A comparison of surface energy, mean nearest-neighbour distance, work function and density of states near the Fermi level in films that contain copper

Listed below are the surface energy, mean nearest-neighbour distance, work function and density of states near the Fermi level of 8 films that contain copper, as obtained from calculations at the PW91 level with SIESTA 5.4.2.

| crystal | crystal structure | film | surface energy (J/m²) | mean nearest-neighbour distance (Å) | work function (eV) | DOS within 0.2 eV of the Fermi level (states/eV per atom) |
|---|---|---|---|---|---|---|
| LaCuSbO(100) | P4/nmm | 8.2 Å | 0.7 | 2.4308 | 2.8 | 0.369 |
| CuO(101) | P4_2/mmc | 10.3 Å | 0.8 | 1.9052 | 5.6 | 0.609 |
| CuAu3Sn4(100) | C2/m | 11.0 Å | 0.9 | 2.7077 | 4.2 | 0.515 |
| Al2CuAg(100) | Imm2 | 4.4 Å | 1.2 | 2.5739 | 4.2 | 0.513 |
| GaCu3(0001) | P6_3/mmc | 6.4 Å | 1.4 | 2.6126 | 4.7 | 0.431 |
| TiCu(100) | P4/nmm | 10.9 Å | 2.2 | 2.5726 | 3.0 | 0.840 |
| Ni2CuIr(110) | Pmmm | 8.4 Å | 2.3 | 2.5386 | 5.0 | 1.731 |
| CoCu(11-20) | WC type | 4.9 Å | 2.3 | 2.3828 | 4.1 | 1.099 |

The density of states near the Fermi level ranges from 0.369 states/eV per atom for LaCuSbO(100) to 1.731 states/eV per atom for Ni2CuIr(110). In the majority of cases, the crystals of higher surface energy are also those of higher density of states near the Fermi level. GaCu3(0001) and CuO(101) go against this tendency. GaCu3(0001) has the higher surface energy of the two (1.4 J/m² against 0.8 J/m²). Yet its density of states near the Fermi level is lower: 0.431 states/eV per atom against 0.609 states/eV per atom.